## Calculated change in volume per atom and density of states near the Fermi level of point defects in crystals that contain magnesium

Calculations with LDA in CP2K gave the change in volume per atom and density of states near the Fermi level of 10 point defects in crystals that contain magnesium. The table below shows the results.

| crystal | crystal structure | defect | change in volume (%) | DOS within 0.4 eV of the Fermi level (states/eV per atom) |
|---|---|---|---|---|
| MgSi2B2 | Pnnm | 25% N | -10.181 | 0.30 |
| Mg4InSb | R-3m | Ga-doped, cell of 24 atoms | -2.690 | 0.22 |
| Mg | hcp | 2.78% Si | -1.481 | 0.34 |
| Mg2Pb | antifluorite | 12.5% Al | -1.378 | 0.17 |
| MgCu2O3 | Pmmn | 8.33% N | -0.898 | 0.34 |
| MgZrCu2C2 | P4/mmm | 12.5% N | -0.746 | 0.42 |
| Mg2Sc | I4_1/amd | 12.5% In | -0.249 | 0.91 |
| LaMgNi4 | F-43m | Cd-doped, cell of 24 atoms | 0.414 | 0.84 |
| Mg6CuSn | Amm2 | 16.7% In | 0.859 | 0.34 |
| MgCuPI | Pmm2 | 12.5% Te | 2.195 | 0.44 |

Crystals with a larger change in volume per atom mostly have a higher density of states near the Fermi level as well. Mg2Pb with 12.5% Al goes against this tendency when set beside MgSi2B2 with 25% N. Its change in volume per atom is larger (-1.378 % against -10.181 %). Its density of states near the Fermi level is lower (0.17 states/eV per atom against 0.30 states/eV per atom). An additional exception involves Mg6CuSn with 16.7% In and MgZrCu2C2 with 12.5% N. Mg6CuSn with 16.7% In has a larger change in volume per atom, with 0.859 % against -0.746 % for MgZrCu2C2 with 12.5% N. Its density of states near the Fermi level of 0.34 states/eV per atom is nevertheless lower than the 0.42 states/eV per atom of MgZrCu2C2 with 12.5% N. Averaged over the 4 crystals that contain copper, the change in volume per atom is 0.352 %. Averaged over the others, it is -2.594 %.